### Computed lattice parameter a, effective electron mass and electronic permittivity, crystals with the cubic perovskite structure

I used VASP 6.6.1 with PBEsol to calculate the lattice parameter a, effective electron mass and electronic permittivity of the 9 crystals with the cubic perovskite structure in this table.

```
crystal	a (Å)	electron mass (mₑ)	electronic relative permittivity
SrTiO3	3.896	0.537	6.357
LaAlO3	3.771	0.518	4.844
CaHfO3	4.062	0.488	4.477
YGaO3	3.791	0.479	5.034
RbCdF3	4.422	0.422	2.455
CsCaBr3	5.646	0.326	3.144
PbZrO3	4.143	0.265	6.954
MgSnO3	3.989	0.224	4.232
AlBiO3	3.754	0.188	8.161
```

The lattice parameter a ranges from 3.754 Å for AlBiO3 to 5.646 Å for CsCaBr3. On the whole, the electronic permittivity is lower where the lattice parameter a is larger. An exception is PbZrO3: its lattice parameter a is larger than that of LaAlO3 (4.143 Å against 3.771 Å), yet its electronic permittivity is higher (6.954 against 4.844). Similar lattice parameter a does not mean similar electronic permittivity here: LaAlO3 (3.771 Å, 4.844) and AlBiO3 (3.754 Å, 8.161).